### Results for point defects in crystals that contain oxygen: maximum atomic spin moment and gap between filled and empty levels

The table below lists the maximum atomic spin moment and gap between filled and empty levels of 15 point defects in crystals that contain oxygen, all calculated with PBEsol in GPAW. Structure relaxation was done in an earlier step, using r2SCAN.

```
crystal,crystal structure,defect,max. spin moment of an atom (μB),gap between filled and empty levels (eV)
Mg2SiSnO6,R3,"Sb-doped, cell of 40 atoms",0.20,0.000
HfSi2SnO8,I-4m2,25% In,0.06,0.000
SnSiO4,Cmmm,25% N,0.32,0.512
Li3BiO4,P2/c,4.17% F,0.16,0.035
Zr2HfTiO8,I-42m,"Zr vacancy, cell of 23 atoms",0.42,0.000
ZrHf3O8,P-4m2,16.7% Ta,0.64,0.000
CaZn3O4,Amm2,25% N,0.29,0.000
Ta3VO10,Pm,10% N,0.28,0.000
BaSnO3,cubic perovskite,25% Au,0.44,0.154
SrSnO3,Imma,16.7% P,0.28,0.000
WO3,P4/ncc,"Au-doped, cell of 32 atoms",0.36,0.000
ScBO3,R-3c,8.33% N,0.28,0.790
Fe3PO7,R3m,"O vacancy (3-fold site), cell of 32 atoms",3.91,0.000
GeSn3O8,Immm,"N-doped, cell of 24 atoms",0.30,0.677
BeO,P4_2/mnm,"Ga-doped, cell of 32 atoms",0.25,0.000
```

We see no clear connection between maximum atomic spin moment and gap between filled and empty levels across these crystals. The largest maximum atomic spin moment in this set belongs to the O vacancy in Fe3PO7 (3.91 μB). The smallest belongs to HfSi2SnO8 with 25% In (0.06 μB).